The table gives defect formation energy, outward shift of the neighbours and maximum shift of a host atom of 8 silicon vacancies. These are calculated values, obtained with PET-MAD-S 1.6 in UPET.

\begin{tabular}{lrrrrr}
\hline
crystal & crystal structure & defect & defect formation energy (eV) & mean outward shift of neighbours (Å) & max. shift of a host atom (Å) \\
\hline
ZrVSi & P4/nmm & Si vacancy, cell of 23 atoms & 3.796 & -0.019 & 0.1 \\
Si9Ge5 & R3m & Si vacancy (site 5 of 9), cell of 41 atoms & 3.277 & -0.273 & 0.4 \\
HfTiSi4 & F222 & Si vacancy (next to 3 Hf, 9 Si and 2 Ti), cell of 35 atoms & 1.904 & -0.016 & 0.1 \\
ZrTiSi4 & F222 & Si vacancy (next to 9 Si, 2 Ti and 3 Zr), cell of 35 atoms & 1.771 & -0.007 & 0.1 \\
ZrHfTi2Si8 & Amm2 & Si vacancy (site 4 of 6), cell of 35 atoms & 1.607 & 0.013 & 0.1 \\
Si7Sn5 & Cm & Si vacancy (site 1 of 7), cell of 23 atoms & 0.933 & -0.424 & 1.7 \\
Li2CdSiGe2 & R3m & Si vacancy, cell of 23 atoms & 0.460 & -0.535 & 2.2 \\
Si3C & P3m1 & Si vacancy (site 8 of 9), cell of 35 atoms & -0.037 & -0.043 & 2.2 \\
\hline
\end{tabular}

The trend is negative. Crystals whose maximum shift of a host atom is larger usually show a lower defect formation energy. An exception: the Si vacancy in Si9Ge5 has a larger maximum shift of a host atom than the Si vacancy in ZrHfTi2Si8 (0.4 Å, 0.1 Å), but a higher defect formation energy (3.277 eV, 1.607 eV). The defect formation energy ranges from -0.037 eV for the Si vacancy in Si3C to 3.796 eV for the Si vacancy in ZrVSi. Note on defects: neutral charge, with atoms exchanged with the pure elements.